**Crystals of space group P3 that contain sulfur: lattice parameter a, formation energy and density**

For 6 crystals of space group P3 that contain sulfur, we calculated the lattice parameter a, formation energy and density with MACE-MPA-0, using MACE. The results are collected in the table that follows.

| crystal | a (Å) | formation energy (eV/atom) | density (g/cm³) |
|---|---|---|---|
| Cr3Ag2TeSe4S2 | 5.5718 | -0.3310 | 6.3 |
| Cr3Ag2TeSeS5 | 5.4579 | -0.4173 | 5.7 |
| Tl2SnBiAsS6 | 6.8131 | -0.3337 | 5.4 |
| Na2SnBiAsS6 | 6.7259 | -0.5517 | 3.9 |
| K2SnBiAsS6 | 6.8288 | -0.6156 | 3.7 |
| Na6S5O | 7.5734 | -0.9213 | 1.9 |

No crystal here exceeds Na6S5O in lattice parameter a, which reaches 7.5734 Å, and none falls below Cr3Ag2TeSeS5, at 5.4579 Å. On the whole, the density and the lattice parameter a move in opposite directions: where the density is higher, the lattice parameter a is usually smaller. One exception is Cr3Ag2TeSe4S2. Its density of 6.3 g/cm³ is higher than the 5.7 g/cm³ of Cr3Ag2TeSeS5, but its lattice parameter a, at 5.5718 Å, is larger than that of Cr3Ag2TeSeS5, at 5.4579 Å.